### Band gap, mean nearest-neighbour distance and surface energy of films that contain sodium

For 8 films that contain sodium, band gap, mean nearest-neighbour distance and surface energy were calculated with r2SCAN, using VASP 6.6.1. The results are collected below.

```json
[
  {"crystal": "Rb2NaCoF6(110)", "crystal structure": "Fm-3m", "film": "6.1 Å", "band gap (eV)": 1.03, "mean nearest-neighbour distance (Å)": 2.114, "surface energy (J/m²)": 0.4},
  {"crystal": "KNaTe(001)", "crystal structure": "Pnma", "film": "9.2 Å", "band gap (eV)": 2.35, "mean nearest-neighbour distance (Å)": 3.157, "surface energy (J/m²)": 0.3},
  {"crystal": "NaS(11-20)", "crystal structure": "P6_3/mmc", "film": "6.7 Å", "band gap (eV)": 1.66, "mean nearest-neighbour distance (Å)": 2.437, "surface energy (J/m²)": 0.5},
  {"crystal": "Na3PN2O6(010)", "crystal structure": "Imm2", "film": "15.7 Å", "band gap (eV)": 2.72, "mean nearest-neighbour distance (Å)": 1.603, "surface energy (J/m²)": 0.3},
  {"crystal": "Na3P(10-10)", "crystal structure": "P6_3/mmc", "film": "8.5 Å", "band gap (eV)": 0.00, "mean nearest-neighbour distance (Å)": 2.694, "surface energy (J/m²)": 0.9},
  {"crystal": "NaBF4(001)", "crystal structure": "Cmcm", "film": "3.5 Å", "band gap (eV)": 8.59, "mean nearest-neighbour distance (Å)": 1.562, "surface energy (J/m²)": 0.2},
  {"crystal": "Na6ZnGe2(010)", "crystal structure": "C2/m", "film": "10.4 Å", "band gap (eV)": 0.00, "mean nearest-neighbour distance (Å)": 2.763, "surface energy (J/m²)": 0.5},
  {"crystal": "NaNiO2(100)", "crystal structure": "C2/m", "film": "10.0 Å", "band gap (eV)": 0.25, "mean nearest-neighbour distance (Å)": 1.974, "surface energy (J/m²)": 1.3}
]
```

In general, the band gap decreases as the surface energy increases, though not in every case. NaNiO2(100) and Na6ZnGe2(010) go against this. NaNiO2(100) has the higher surface energy (1.3 J/m² against 0.5 J/m²), yet its band gap, 0.25 eV, is larger than that of Na6ZnGe2(010), 0.00 eV.